Drude plasma energy, Debye temperature and Poisson's ratio of crystals that contain titanium

Below are calculated values of Drude plasma energy, Debye temperature and Poisson's ratio for 14 crystals that contain titanium. The calculations used PBEsol in the unnamed code.

```
crystal   structure  Drude plasma energy (eV)  elastic Debye temperature (K)  Poisson's ratio
TiCuAg2        P3m1                       4.9                         254.06           0.3846
TiTaRhRu       P4mm                       5.3                         365.90           0.3399
TiAlCuAg       P4mm                       4.9                         372.89           0.3231
TiNbMo2        Cmmm                       6.7                         373.58           0.3525
TiNbAlW        P4mm                       2.9                         381.74           0.3062
TiIrWMo       F-43m                       4.4                         392.91           0.3083
TiNbRuMo      F-43m                       5.8                         438.52           0.3127
HfTiN        Pmn2_1                       3.7                         465.56           0.2713
HfTiC          Cmmm                       3.7                         471.55           0.2572
TiTaMoP3       P3m1                       2.0                         513.62           0.2544
ZrTiN        Pmn2_1                       3.7                         572.28           0.2741
TiInN2       P4/mmm                       4.8                         574.59           0.2882
TiNbN          P3m1                       2.4                         579.91           0.2900
Ti4O          Pm-3m                       4.2                         580.44           0.2711
```

A higher Debye temperature usually goes with a lower Poisson's ratio here. This is a tendency, not a strict rule. Compare TiNbN with HfTiC. The Debye temperature of TiNbN is higher, at 579.91 K versus 471.55 K. Its Poisson's ratio, at 0.2900 versus 0.2572, is higher all the same. Likewise, TiNbRuMo has a higher Debye temperature than TiNbAlW, at 438.52 K compared with 381.74 K. Its Poisson's ratio of 0.3127 is nevertheless higher than the 0.3062 of TiNbAlW. The Debye temperature ranges from 254.06 K for TiCuAg2 to 580.44 K for Ti4O. Averaged over the 4 crystals that contain nitrogen, the Debye temperature is 548.09 K. Averaged over all others, it is 414.52 K.